For 15 crystals of four elements I calculated the maximum atomic spin moments with WC, running the calculations in Quantum ESPRESSO. The table lists the results. The geometries were relaxed with r2SCAN in a separate step before I ran these calculations. Unlike the other columns, the mean atomic mass needs no calculation beyond the formula.

```
crystal      structure  mean atomic mass (u)  max. spin moment of an atom (μB)
CaFeSi2O6         C2/c                 24.81                               3.4
TiCrSiC3          P3m1                 27.33                               1.5
MnSbS2Br          C2/m                 64.14                               4.3
HfTi2TaO8         C2/m                 48.60                               0.3
MgZnFe2F10          C2                 27.95                               3.9
SrSc2FeO6          R-3                 32.94                               1.6
SrCaRu2O6        I-42m                 42.58                               1.0
FeRuSb2O6           R3                 49.64                               3.4
CaRu2PbO6        I-42m                 54.54                               0.9
Ba2TaFeO6       P4/mmm                 60.74                               3.4
Hf3Ti3Cr2N8       Immm                 55.94                               2.2
NiWPb2O6         Fm-3m                 75.29                               1.6
TiNbV2O8          P2/m                 30.89                               1.1
MgZnCo2F10          C2                 28.40                               3.0
FeRuBi2O6           R3                 67.09                               3.5
```

The maximum atomic spin moment is largest for MnSbS2Br, at 4.3 μB, and smallest for HfTi2TaO8, at 0.3 μB. In this table I see no clear relation between the maximum atomic spin moment and the mean atomic mass. Averaged over the 4 crystals that contain titanium, the maximum atomic spin moment is 1.3 μB. For the rest it is 2.7 μB.